# Computed change in volume per atom and distance to the site's neighbours for lead-doped crystals

The table lists the change in volume per atom and distance to the site's neighbours of 9 lead-doped crystals, calculated with PBEsol in the unnamed plane-wave code.

```
crystal        crystal structure                                                                defect  change in volume (%)  mean distance to neighbours (Å)
ZrN                    rock salt                                            Pb-doped, cell of 32 atoms                 2.603                             2.41
MnAlFe2                     Immm  Pb-doped, +0.75% biaxial strain in the (100) plane, cell of 32 atoms                 1.429                             2.54
GaIn5N6                     P31m                                            Pb-doped, cell of 36 atoms                 1.205                             2.26
GaAs                    wurtzite                                            Pb-doped, cell of 48 atoms                 2.142                             2.72
AlPt3                     I4/mcm                                            Pb-doped, cell of 32 atoms                 1.956                             2.84
CdAg2GeTe2Se2                 C2                                            Pb-doped, cell of 32 atoms                 2.012                             3.00
InAs                 zinc blende                                            Pb-doped, cell of 32 atoms                 1.396                             2.77
Al2GaCo3                  P4/mmm                                            Pb-doped, cell of 24 atoms                 3.849                             2.56
CuInS2                     P-4m2                                            Pb-doped, cell of 32 atoms                 1.637                             2.70
```

Distance to the site's neighbours and change in volume per atom show no consistent trend with respect to each other here.